### Work function, mean nearest-neighbour distance and surface energy for films that contain titanium: calculated values

The table below gives the work function, mean nearest-neighbour distance and surface energy of 11 films that contain titanium, as calculated with PBEsol in Quantum ESPRESSO.

| crystal | crystal structure | film | work function (eV) | mean nearest-neighbour distance (Å) | surface energy (J/m²) |
|---|---|---|---|---|---|
| TiCrO4(100) | Cmmm | 9.6 Å | 6.300 | 1.85 | 0.93 |
| TiGe2(100) | Fddd | 5.0 Å | 4.018 | 2.51 | 1.65 |
| TiSe(100) | Pnma | 12.8 Å | 4.771 | 2.53 | 1.77 |
| TiAu4(100) | I4/m | 12.9 Å | 5.112 | 2.76 | 1.89 |
| Ti2Co2NiSi4(11-20) | P3m1 | 5.6 Å | 4.508 | 2.30 | 1.95 |
| Ti2AlMo(110) | Heusler | 6.7 Å | 4.553 | 2.65 | 2.29 |
| HfTiSi4(001) | P2/c | 6.3 Å | 4.287 | 2.45 | 2.31 |
| TiWSi2(100) | Imm2 | 6.2 Å | 3.917 | 2.49 | 2.36 |
| Ti2InC(11-20) | P6_3/mmc | 7.8 Å | 3.441 | 2.26 | 2.47 |
| HfTiN2(11-20) | P-6m2 | 6.1 Å | 3.852 | 2.03 | 2.87 |
| TiTaC2(10-10) | R-3m | 5.4 Å | 4.256 | 2.01 | 4.20 |

Of all crystals listed, TiTaC2(10-10) has the highest surface energy, at 4.20 J/m², and TiCrO4(100) the lowest, at 0.93 J/m². A tendency can be seen for the work function to be smaller where the surface energy is higher. An exception is seen with Ti2AlMo(110) and TiGe2(100): Ti2AlMo(110) has the higher surface energy (2.29 J/m² against 1.65 J/m²), yet its work function (4.553 eV) is larger than that of TiGe2(100) (4.018 eV).